The values below were calculated, not measured. They cover density, mean nearest-neighbour distance and formation energy for 15 crystals of space group I-4m2 that contain gallium and were obtained with PET-OMat-S in UPET 0.3.1. The mean atomic mass needed no calculation beyond the formula.

| crystal | density (g/cm³) | mean atomic mass (u) | mean nearest-neighbour distance (Å) | formation energy (eV/atom) |
|---|---|---|---|---|
| Al2Ga5InN8 | 5.5 | 39.3 | 1.9417 | -0.643 |
| AlGa2P2N | 3.8 | 40.4 | 2.2145 | -0.344 |
| YAl2Ga4SbN8 | 5.2 | 41.0 | 1.9852 | -0.538 |
| SrAl3Ga | 3.5 | 47.7 | 2.8087 | -0.273 |
| Ga2InP3 | 4.2 | 57.9 | 2.4259 | -0.339 |
| Al2GaAs3 | 4.1 | 58.1 | 2.4830 | -0.430 |
| Ga2InAsP2 | 4.6 | 65.2 | 2.4523 | -0.313 |
| Ga5SbAs2P2 | 4.8 | 68.2 | 2.4704 | -0.296 |
| RbGa3 | 4.7 | 73.7 | 2.8525 | -0.159 |
| TiGa2Ag | 7.3 | 73.8 | 2.7471 | -0.154 |
| Al3GaIn4As8 | 4.7 | 75.6 | 2.5439 | -0.323 |
| GaGeBiSe4 | 6.2 | 95.3 | 2.7353 | -0.191 |
| La2Ga5In5Co | 6.7 | 96.9 | 2.7796 | -0.279 |
| GaIn2Sb2As | 5.3 | 103.0 | 2.7066 | -0.149 |
| Ga2InBi2P | 6.3 | 117.2 | 2.6649 | 0.010 |

In most pairs of crystals, the one with the higher formation energy also had the larger mean nearest-neighbour distance. Against this tendency, Ga2InBi2P had a higher formation energy than SrAl3Ga (0.010 eV/atom and -0.273 eV/atom) but a smaller mean nearest-neighbour distance (2.6649 Å and 2.8087 Å). In mean nearest-neighbour distance, the table spanned 1.9417 Å (Al2Ga5InN8) to 2.8525 Å (RbGa3).